Calculated mean nearest-neighbour distance, band gap and density of states near the Fermi level of films with (11-20) faces

For 11 films with (11-20) faces, I calculated the mean nearest-neighbour distance, band gap and density of states near the Fermi level with PBE, using GPAW. The values are collected below.

```json
[
  {"crystal": "CoAuAs2(11-20)", "crystal structure": "P-3m1", "film": "7.7 Å", "mean nearest-neighbour distance (Å)": 2.402, "band gap (eV)": 0.000, "DOS within 0.2 eV of the Fermi level (states/eV per atom)": 0.7},
  {"crystal": "Sc2Al(11-20)", "crystal structure": "P6_3/mmc", "film": "4.9 Å", "mean nearest-neighbour distance (Å)": 2.917, "band gap (eV)": 0.000, "DOS within 0.2 eV of the Fermi level (states/eV per atom)": 1.9},
  {"crystal": "LaAl2Ge2(11-20)", "crystal structure": "P-3m1", "film": "6.5 Å", "mean nearest-neighbour distance (Å)": 2.663, "band gap (eV)": 0.000, "DOS within 0.2 eV of the Fermi level (states/eV per atom)": 0.3},
  {"crystal": "AgAu(11-20)", "crystal structure": "R-3m", "film": "4.4 Å", "mean nearest-neighbour distance (Å)": 2.873, "band gap (eV)": 0.000, "DOS within 0.2 eV of the Fermi level (states/eV per atom)": 0.3},
  {"crystal": "InTl(11-20)", "crystal structure": "R-3m", "film": "8.7 Å", "mean nearest-neighbour distance (Å)": 3.290, "band gap (eV)": 0.000, "DOS within 0.2 eV of the Fermi level (states/eV per atom)": 0.6},
  {"crystal": "Al(11-20)", "crystal structure": "–", "film": "10 Å, Al at the surface", "mean nearest-neighbour distance (Å)": 2.776, "band gap (eV)": 0.000, "DOS within 0.2 eV of the Fermi level (states/eV per atom)": 0.5},
  {"crystal": "ZnGeAsP(11-20)", "crystal structure": "R3m", "film": "6.0 Å", "mean nearest-neighbour distance (Å)": 2.383, "band gap (eV)": 0.000, "DOS within 0.2 eV of the Fermi level (states/eV per atom)": 0.4},
  {"crystal": "CoAgAs4(11-20)", "crystal structure": "R-3m", "film": "6.3 Å", "mean nearest-neighbour distance (Å)": 2.416, "band gap (eV)": 0.000, "DOS within 0.2 eV of the Fermi level (states/eV per atom)": 0.5},
  {"crystal": "Sr2Ca3Al5Si5(11-20)", "crystal structure": "–", "film": "10 Å, Sr at the surface", "mean nearest-neighbour distance (Å)": 2.695, "band gap (eV)": 0.000, "DOS within 0.2 eV of the Fermi level (states/eV per atom)": 0.4},
  {"crystal": "PtTe(11-20)", "crystal structure": "R-3m", "film": "5.9 Å", "mean nearest-neighbour distance (Å)": 2.623, "band gap (eV)": 0.000, "DOS within 0.2 eV of the Fermi level (states/eV per atom)": 0.6},
  {"crystal": "Ta2W3N5(11-20)", "crystal structure": "–", "film": "7 Å, Ta at the surface", "mean nearest-neighbour distance (Å)": 2.142, "band gap (eV)": 0.000, "DOS within 0.2 eV of the Fermi level (states/eV per atom)": 0.5}
]
```

Ta2W3N5(11-20) shows the smallest mean nearest-neighbour distance (2.142 Å), and InTl(11-20) the largest (3.290 Å). The density of states near the Fermi level does not follow the mean nearest-neighbour distance in any recognisable pattern here. With mean nearest-neighbour distances of 2.917 Å and 2.873 Å, Sc2Al(11-20) and AgAu(11-20) hardly differ in this respect, whereas their densities of states near the Fermi level of 1.9 states/eV per atom and 0.3 states/eV per atom do.